**Calculated elastic constant C11 and longitudinal speed of sound of crystals that contain boron**

The table below lists the elastic constant C11 and longitudinal speed of sound of 10 crystals that contain boron, as calculated with PET-OMAD-S in UPET. The mean atomic mass listed in the table is not a result of the calculations but follows directly from the chemical formula.

```
crystal            mean atomic mass (u)  C11 (GPa)  longitudinal speed of sound (km/s)
Al3InBAs5 (R3m)                    58.1     114.89                               5.152
LaRh3B (Pm-3m)                     91.7     272.15                               4.906
MgSc3B8 (P6/mmm)                   20.5     458.58                              10.606
GaB2SbAs2 (I-4m2)                  60.5     180.42                               5.553
V2B (CdI2 type)                    37.6     336.80                               6.862
BPS4 (I-4)                         28.3      90.12                               5.785
ScRh3B (Pm-3m)                     72.9     380.71                               6.021
AlB2SbP2 (I-4m2)                   38.7     197.47                               7.026
GaInB2N4 (P3m1)                    32.8     269.15                               7.449
Ni2B (I4/mcm)                      42.7     409.81                               6.937
```

The highest longitudinal speed of sound in the table belongs to MgSc3B8 (10.606 km/s), the lowest to LaRh3B (4.906 km/s). A higher longitudinal speed of sound is, for the most part, accompanied by a lower mean atomic mass. This does not hold for AlB2SbP2 and BPS4. The longitudinal speed of sound is 7.026 km/s for AlB2SbP2 and 5.785 km/s for BPS4, while the mean atomic mass is 38.7 u and 28.3 u, so the mean atomic mass of AlB2SbP2 is higher.

It remains outside the scope of such calculations to show whether all these crystals can be made, and some are known only on paper.